The values in the table were not taken from experiment but calculated with PET-OMat-S+D3(BJ) in UPET: they gave the Debye temperature and Poisson's ratio of 7 crystals of two elements.

```
crystal,structure,elastic Debye temperature (K),Poisson's ratio
AlN,rock salt,1161,0.1510
Ge3N4,I-43d,607,0.2792
InN,zinc blende,377,0.3112
ZnS,zinc blende,349,0.3108
InP,wurtzite,289,0.2897
CdS,zinc blende,216,0.3661
HgS,zinc blende,170,0.3635
```

At one end of the range stood CdS, with a Poisson's ratio of 0.3661, the highest Poisson's ratio in the table. At the other end stood AlN, with 0.1510. On the whole, the Debye temperature was lower where the Poisson's ratio was higher.

This did not hold for InN and InP. Although the Poisson's ratio was higher for InN (0.3112) than for InP (0.2897), the Debye temperature of InN (377 K) was higher than that of InP (289 K). Along the series ZnS 0.3108, CdS 0.3661, HgS 0.3635, where one element moved down its group, the Poisson's ratio showed no steady trend. Taking only the 3 crystals that contain sulfur, we obtained a mean Poisson's ratio of 0.3468, compared with 0.2578 for all others.